# Results for crystals that contain sodium: band gaps

The table lists the band gaps of 8 crystals that contain sodium, calculated with SCAN in VASP. The geometries used here were relaxed with PBEsol in a separate step. The column for mean atomic mass is taken from the formula of each crystal rather than calculated.

| crystal | structure | band gap (eV) | mean atomic mass (u) |
|---|---|---|---|
| NaBS2 | P2_1/c | 2.39 | 24.5 |
| NaNbO3 | P4mm | 2.14 | 32.8 |
| NaRhO2 | R-3m | 1.90 | 39.5 |
| Na2HfMoO6 | R3 | 2.18 | 41.6 |
| CsNaGeCl6 | F-43m | 1.93 | 49.0 |
| Na3LiBr4 | Pm-3m | 5.12 | 49.4 |
| CsKNa2 | P4/mmm | 0.00 | 54.5 |
| NaTa3O8 | Pmmn | 3.59 | 57.8 |

No clear trend connects the band gap with the mean atomic mass here. The band gap is largest for Na3LiBr4 and smallest for CsKNa2, with values of 5.12 eV and 0.00 eV.